Calculated distance to the site's neighbours and change in volume per atom of bismuth-doped crystals

For 7 bismuth-doped crystals, the table shows distance to the site's neighbours and change in volume per atom. These are results of MACE-MPA-0 calculations run in MACE.

```
crystal    crystal structure                      defect  mean distance to neighbours (Å)  change in volume (%)
Si2GeN4               P2_1/m  Bi-doped, cell of 28 atoms                             2.09                  6.57
Mg2ZnCdO4                R3m  Bi-doped, cell of 32 atoms                             2.46                  2.38
Nb2AsC              P6_3/mmc  Bi-doped, cell of 32 atoms                             2.84                  2.06
YAl2Ru3               P6/mmm  Bi-doped, cell of 36 atoms                             2.65                  2.03
TaNbN2                 P-6m2  Bi-doped, cell of 48 atoms                             2.39                  1.39
Pb7Se2S5                 P-1  Bi-doped, cell of 28 atoms                             2.92                 -0.21
Sb4Te4SeS                 P1  Bi-doped, cell of 30 atoms                             3.05                 -0.72
```

Broadly, as the distance to the site's neighbours rises here, the change in volume per atom falls. One exception: Bi-doped Nb2AsC has a larger distance to the site's neighbours than Bi-doped TaNbN2, 2.84 Å against 2.39 Å, but a larger change in volume per atom, 2.06 % against 1.39 %. Bi-doped Sb4Te4SeS has the largest distance to the site's neighbours in the table, at 3.05 Å, and Bi-doped Si2GeN4 the smallest, at 2.09 Å.